### Table of band gap and birefringence for crystals that contain sodium

Using VASP with PBEsol, I obtained band gap and birefringence for 13 crystals that contain sodium. These are listed in the table.

| crystal | band gap (eV) | birefringence, extraordinary less ordinary index |
|---|---|---|
| CsKNaAlH6 (F-43m) | 2.141 | 0.0000 |
| NaYbTe2 (R-3m) | 1.062 | -0.4630 |
| NaBrO3 (R3m) | 3.296 | -0.1374 |
| NaLaTi2O6 (P4/mmm) | 1.934 | -0.0227 |
| NaAgCl2 (R-3m) | 2.384 | -0.0800 |
| NaAgBr2 (P4/mmm) | 0.806 | 0.0046 |
| NaAgRe2O8 (I-4) | 2.210 | 0.0403 |
| Na2BrCl (R-3m) | 4.163 | -0.0060 |
| RbNaI2O8 (R-3m) | 2.233 | -0.0540 |
| NaLiO (half-Heusler) | 3.017 | 0.0000 |
| Na3ClO (Pm-3m) | 2.071 | 0.0000 |
| Na2GeTeO6 (R3) | 2.935 | -0.2328 |
| Na3Cl2F (I4/mmm) | 4.873 | -0.0195 |

Of all the crystals, Na3Cl2F has the largest band gap, at 4.873 eV, and NaAgBr2 has the smallest, at 0.806 eV. In this table, knowing the birefringence of a crystal tells me little about its band gap. Among the entries, 4 crystals contain chlorine. Their mean band gap comes to 3.373 eV, while the remaining crystals give 2.182 eV.